# Calculated net spin moment per atom and density of states near the Fermi level for crystals of four elements

Using FLEUR MaX-R8.1 with PBEsol, we calculated the net spin moment per atom and density of states near the Fermi level for 9 crystals of four elements. The table shows what came out. We took the crystal structures as relaxed beforehand with PBE. The column with the mean atomic mass needs no calculation, since the formula fixes it.

| crystal | structure | net moment per atom (μB) | DOS within 0.2 eV of the Fermi level (states/eV per atom) | mean atomic mass (u) |
|---|---|---|---|---|
| Hf2CoPt3Si4 | C222 | 0.077 | 0.534 | 111 |
| Ba2NbFeO6 | P4/mmm | 0.420 | 0.244 | 52 |
| AlCoRuSn | P4mm | 0.085 | 0.401 | 76 |
| MnCoCuPd | Pmm2 | 1.438 | 0.820 | 71 |
| SmCuBiO4 | I4mm | 0.691 | 0.869 | 70 |
| Mn2FeSnC | P4/mmm | 0.579 | 0.959 | 59 |
| TiNbPb2O6 | P4/mmm | 0.000 | 0.254 | 65 |
| FeCoNiPd | P4mm | 1.384 | 0.974 | 70 |
| MnNi3Pt3Ru | P4mm | 0.871 | 1.356 | 115 |

Of the crystals in the table, MnCoCuPd has the largest net spin moment per atom, at 1.438 μB, and TiNbPb2O6 has the smallest net spin moment per atom, at 0.000 μB. As a rule of thumb for this table, the net spin moment per atom is larger in crystals whose density of states near the Fermi level is higher.

The tendency does not hold everywhere. Compare Hf2CoPt3Si4 and Ba2NbFeO6: the density of states near the Fermi level is 0.534 states/eV per atom for Hf2CoPt3Si4 and 0.244 states/eV per atom for Ba2NbFeO6, while the net spin moment per atom is 0.077 μB for Hf2CoPt3Si4 and 0.420 μB for Ba2NbFeO6, so the net spin moment per atom of Hf2CoPt3Si4 is smaller. Likewise, Mn2FeSnC has a higher density of states near the Fermi level than MnCoCuPd (0.959 states/eV per atom and 0.820 states/eV per atom, respectively), while its net spin moment per atom is smaller (0.579 μB against 1.438 μB). Among the crystals that contain manganese, 3 in all, the mean net spin moment per atom is 0.963 μB, while the remaining crystals average 0.443 μB.